Computed volume per atom and transverse speed of sound for crystals that contain tellurium

Using r2SCAN in the unnamed plane-wave code, we calculated the volume per atom and transverse speed of sound of 13 crystals that contain tellurium, and the results are listed below.

```
crystal             volume per atom (Å³)  transverse speed of sound (km/s)
FeTeSe (Pmn2_1)                   18.823                               3.4
FeTe2 (Pnnm)                      21.188                               3.1
ZnTe (P6_222)                     25.915                               2.2
Th4As3PTe4 (I-42m)                27.416                               2.1
Ga2CuAgTeSe3 (P1)                 24.654                               2.0
MgGa2Te4 (I-4)                    32.670                               1.9
ZnCd3Te2S2 (Cmm2)                 28.364                               1.8
PdPt3Te5Se3 (R3)                  22.760                               1.7
Ga2HgTe4 (I-42m)                  32.407                               1.6
Cd2TeSe (R3m)                     31.971                               1.6
Cd3HgTe2SeS (Cm)                  31.093                               1.5
CdHg2Te3 (P3m1)                   35.459                               1.4
Ca2AlAgTe4 (I-42m)                37.255                               1.0
```

On the whole, volume per atom and transverse speed of sound pull in opposite directions here: where the volume per atom is larger, the transverse speed of sound is usually lower. Exceptions exist. Take Th4As3PTe4: its volume per atom, 27.416 Å³, is larger than that of PdPt3Te5Se3, 22.760 Å³. Yet its transverse speed of sound, 2.1 km/s, is higher than that of PdPt3Te5Se3, 1.7 km/s. Another pair that does not follow the trend is MgGa2Te4 and Cd3HgTe2SeS. The larger volume per atom belongs to MgGa2Te4, 32.670 Å³ against 31.093 Å³, but MgGa2Te4 has the higher transverse speed of sound, 1.9 km/s against 1.5 km/s. For volume per atom, the extremes are Ca2AlAgTe4 (37.255 Å³), with the largest value, and FeTeSe (18.823 Å³), with the smallest value. Of the crystals listed, 3 contain mercury. Their mean volume per atom is 32.986 Å³, while the others have a mean of 27.102 Å³. Keep in mind that a calculation like this cannot show whether each crystal can be made. Some are known only on paper.